Computed bulk modulus, density and mean nearest-neighbour distance for crystals that contain bismuth

The following table summarizes the bulk modulus, density and mean nearest-neighbour distance calculated for 11 crystals that contain bismuth, where every calculation used MACE-MPA-0 in MACE 0.3.16.

```
crystal             bulk modulus (GPa)  density (g/cm³)  mean nearest-neighbour distance (Å)
LaAl2BiO6 (R3)                  154.33             7.28                               2.0210
Mg2AgBiO4 (Pmc2_1)               85.28             6.35                               2.0826
CuBiO2 (Pnma)                    78.47             8.41                               2.1008
Ba3Bi2O6 (I4/mmm)                67.40             7.00                               2.3505
Ni6Sn2BiSb (Pmm2)               113.63             9.36                               2.5203
Al4BiSbAs2 (R3m)                 55.65             4.52                               2.5411
Al2BiAs (P-4m2)                  51.12             5.04                               2.5752
MgTiNi2Bi2 (R3m)                 76.49             8.55                               2.6105
Na4BiSb3Se8 (R-3m)               34.71             5.04                               2.9563
PtBi2 (I4/mmm)                   42.42            13.13                               2.9952
GaAuBi2 (P4/mmm)                 59.89            11.30                               3.2026
```

In general, a higher bulk modulus goes along with a smaller mean nearest-neighbour distance in this set. This trend does not hold for every pair, however. Of Ni6Sn2BiSb and CuBiO2, Ni6Sn2BiSb has the higher bulk modulus (113.63 GPa against 78.47 GPa), yet its mean nearest-neighbour distance (2.5203 Å) is larger than that of CuBiO2 (2.1008 Å). Another case of this kind is MgTiNi2Bi2, whose bulk modulus of 76.49 GPa exceeds the 55.65 GPa of Al4BiSbAs2, yet whose mean nearest-neighbour distance of 2.6105 Å is larger than the corresponding 2.5411 Å. A mean bulk modulus of 96.37 GPa is found for the 4 crystals that contain oxygen, against 61.99 GPa for the remaining crystals.